The table lists Debye temperature, shear modulus and Poisson's ratio for 12 crystals of three elements. All values were calculated with PET-MAD-S 1.6 in UPET.

```
crystal   structure  elastic Debye temperature (K)  shear modulus (GPa)  Poisson's ratio
Ta5NbC3          Cm                            394               111.07           0.3035
Mo2Si3C5       Imm2                            600                80.34           0.3204
Al2CuRh        P3m1                            413                58.74           0.2945
InB2P3           R3                            497                57.02           0.2433
InPt6Sb      P4/mmm                            232                55.14           0.3555
Al2GaAs3      I-4m2                            358                39.84           0.2510
MgPbS2         R-3m                            305                37.24           0.2554
ScAgS2      P-42_1m                            345                36.21           0.2814
In7AsP6          Cm                            274                28.94           0.3020
Pb3SeS2       P-3m1                            201                25.54           0.2933
MgPb3Se4       R-3m                            201                24.26           0.2962
ZnCdTe2         R3m                            189                18.36           0.3087
```

On the whole, shear modulus follows Debye temperature: where the Debye temperature is higher, the shear modulus tends to be higher. The trend does not hold for ScAgS2 and InPt6Sb. Although the Debye temperature of ScAgS2 is higher (345 K versus 232 K), its shear modulus is lower (36.21 GPa versus 55.14 GPa). InB2P3 and Ta5NbC3 are another exception. InB2P3 has the higher Debye temperature (497 K against 394 K), yet its shear modulus is lower, at 57.02 GPa compared with 111.07 GPa.